The data cover 10 crystals of space group I-42d. Their linear thermal expansion coefficient at 300 K, estimated Vickers hardness, Grüneisen parameter and lattice parameter c were computed in UPET at the PET-OMAD-S level.

```
crystal,linear thermal expansion at 300 K (×10⁻⁶/K),estimated Vickers hardness (GPa),Grüneisen parameter at 300 K,c (Å)
GaAlSb2,5.62,4.24,0.61,12.26
In2AsP,3.80,4.32,0.47,11.95
GaAlAs2,4.43,5.56,0.52,11.35
Ga2SbP,5.74,5.61,0.68,11.41
Al2AsP,3.11,5.87,0.43,11.14
Ga2AsP,3.94,6.26,0.48,11.08
GaAlP2,3.27,6.61,0.45,10.92
GaInN2,4.16,10.90,0.81,9.37
InAlN2,2.94,11.15,0.62,9.22
GaAlN2,3.53,16.11,0.78,8.89
```

The highest estimated Vickers hardness in the table belongs to GaAlN2, at 16.11 GPa. The lowest belongs to GaAlSb2, at 4.24 GPa. The lattice parameter c mostly falls as the estimated Vickers hardness rises. Crystals with a higher estimated Vickers hardness usually show a smaller lattice parameter c.

Ga2SbP and GaAlAs2 go against this tendency. Ga2SbP has the higher estimated Vickers hardness of the two (5.61 GPa against 5.56 GPa). Yet its lattice parameter c is larger (11.41 Å against 11.35 Å). Consider the series Al2AsP 5.87 GPa, Ga2AsP 6.26 GPa, In2AsP 4.32 GPa. One element moves down its group, but the estimated Vickers hardness shows no steady trend. The 3 crystals that contain nitrogen have a mean estimated Vickers hardness of 12.72 GPa. The other crystals have a mean of 5.50 GPa.